Density of states near the Fermi level, density and volume per atom of crystals of space group P4/mmm

This table holds density of states near the Fermi level, density and volume per atom of 13 crystals of space group P4/mmm. Each value is an r2SCAN result from the unnamed code.

```
crystal    DOS within 0.2 eV of the Fermi level (states/eV per atom)  density (g/cm³)  volume per atom (Å³)
AlCuPt2                                                          0.2            14.51                  13.8
GaNi5As                                                          0.2             8.73                  11.9
Li4Cd2CS2                                                        0.3             3.90                  15.6
Al3Pt                                                            0.3             7.51                  15.3
InAg                                                             0.3             9.05                  20.4
NbCu6Mo                                                          0.4             9.22                  12.8
TaMo7                                                            0.5            11.14                  15.9
Zr4AgAu                                                          0.5             8.73                  21.2
BaNaTi2O6                                                        0.5             4.80                  12.2
TaMo5                                                            0.5            11.44                  16.0
TiTaSi2                                                          0.6             7.95                  14.9
CoMoSi2                                                          0.6             7.16                  12.2
CoCuW2                                                           0.9            15.24                  13.4
```

Zr4AgAu has the largest volume per atom in the table, 21.2 Å³. GaNi5As has the smallest, 11.9 Å³. No clear link between density and volume per atom appears here.

The density follows from two numbers. Divide the mean atomic mass (u) by the volume per atom (Å³) and multiply by 1.6605 for g/cm³. InAg and NbCu6Mo have nearly the same density, 9.05 g/cm³ and 9.22 g/cm³. Their volume per atom differs clearly: 20.4 Å³ against 12.8 Å³.